So far, 10 crystals that contain arsenic have been calculated with PBEsol in VASP, and their band gaps are listed in the table. Relaxation of the structures had been done with PBE before this step. Unlike the other columns, the mean atomic mass comes from the formula and not from the calculations.

| crystal | structure | mean atomic mass (u) | band gap (eV) |
|---|---|---|---|
| Al6As5P | Cm | 47 | 1.366 |
| Al3SbAs2 | I-4m2 | 59 | 1.020 |
| LiBeAs | P4/nmm | 30 | 0.947 |
| GaAlAs2 | F-43m | 62 | 0.563 |
| LaMnFeIr2As12 | P-1 | 90 | 0.353 |
| AlGa2SbAs2 | Imm2 | 73 | 0.176 |
| AlInSbAs | R3m | 85 | 0.000 |
| Ga2InAsP2 | P4mm | 65 | 0.000 |
| Ga2SbAs | Pmm2 | 84 | 0.000 |
| Bi5SbAs6 | Cm | 135 | 0.000 |

Looking across the table, band gap tends to fall as mean atomic mass rises, although the trend is not strict. The trend does not hold for LaMnFeIr2As12 and Ga2InAsP2. Although LaMnFeIr2As12 has the higher mean atomic mass (90 u against 65 u), its band gap is larger: 0.353 eV against 0.000 eV.